# Results for crystals of space group R-3m that contain gold: mean nearest-neighbour distance and formation energy

The table lists the mean nearest-neighbour distance and formation energy of 12 crystals of space group R-3m that contain gold, calculated with LDA in VASP.

```
crystal     mean nearest-neighbour distance (Å)  formation energy (eV/atom)
AlGaAu2O4                                1.9755                       -1.86
AuPt                                     2.7941                        0.03
Mg2Cu3Au                                 2.5968                       -0.25
Au4C3                                    2.0817                        1.66
SrAu4P2                                  2.6194                       -0.31
AlAuO2                                   1.9510                       -2.24
Au2ICl                                   2.7885                        0.00
AuPd                                     2.7856                       -0.05
ZnAu3                                    2.7053                       -0.09
NbAuN2                                   2.0331                       -0.62
Ni4CuAuSn2                               2.5087                       -0.17
ZnAu                                     2.6998                       -0.14
```

- With 2.7941 Å, the mean nearest-neighbour distance of AuPt is the largest in the table. The mean nearest-neighbour distance of AlAuO2, 1.9510 Å, is the smallest.
- There is a general trend in the table. When the formation energy is higher, the mean nearest-neighbour distance is in most cases larger as well.
- An exception can be seen in Au4C3 and ZnAu3. With a formation energy of 1.66 eV/atom against -0.09 eV/atom, Au4C3 has the higher formation energy, and still its mean nearest-neighbour distance is smaller: 2.0817 Å against 2.7053 Å for ZnAu3.